**Table of minimum direct gap and effective electron mass, crystals of space group P4/mmm**

Set: 8 crystals of space group P4/mmm. Quantities: minimum direct gap and effective electron mass. Source: r2SCAN calculations in the unnamed code.

```
crystal     minimum direct gap (eV)  electron mass (mₑ)
Sr2ZrPbO6                       1.8               0.245
Ca2TiPbO6                       2.1               0.236
Sr3HfTi2O9                      2.5               0.679
Sr2TiPbO6                       1.5               0.224
LuYSc2O6                        3.0               0.555
Sr2HfPbO6                       1.7               0.237
Ba2ZrGeO6                       2.6               0.329
BaSrTi2O6                       2.3               0.620
```

A larger effective electron mass usually goes with a larger minimum direct gap in this table. The trend fails for Sr3HfTi2O9 against LuYSc2O6. Effective electron mass: 0.679 mₑ and 0.555 mₑ. Minimum direct gap: 2.5 eV and 3.0 eV. The minimum direct gap of Sr3HfTi2O9 is smaller despite the larger effective electron mass.